**Calculated mean nearest-neighbour distance and density for crystals that contain manganese**

Listed are 12 crystals that contain manganese with their mean nearest-neighbour distance and density, as calculated with SevenNet-l3i5 in SevenNet.

| crystal | structure | mean nearest-neighbour distance (Å) | density (g/cm³) |
|---|---|---|---|
| MnIn4Ni8Re3 | Pm-3m | 2.5707 | 11.321 |
| Mn9Ag2IrN3 | P-3m1 | 2.1140 | 8.562 |
| Mn6FeNi | Pm-3 | 2.2789 | 8.159 |
| YMn6Sn6 | P6/mmm | 2.7738 | 8.075 |
| LiDy4MnCd2 | R-3m | 3.1039 | 7.622 |
| MnSb | NiAs type | 2.7495 | 7.203 |
| Mn2SiGe | P2_1 | 2.3438 | 7.025 |
| La2MnCoSiGe | Pm | 2.5868 | 6.598 |
| MnCrAs2 | P-3m1 | 2.5239 | 6.528 |
| LaMnO3 | Pnma | 2.0519 | 6.298 |
| Mn2TeS | R3m | 2.4865 | 4.242 |
| NaLiMn2S4 | Pmm2 | 2.4597 | 3.126 |

There is no evident relation between the mean nearest-neighbour distance and the density among the crystals listed. The density ranges from 3.126 g/cm³ for NaLiMn2S4 to 11.321 g/cm³ for MnIn4Ni8Re3.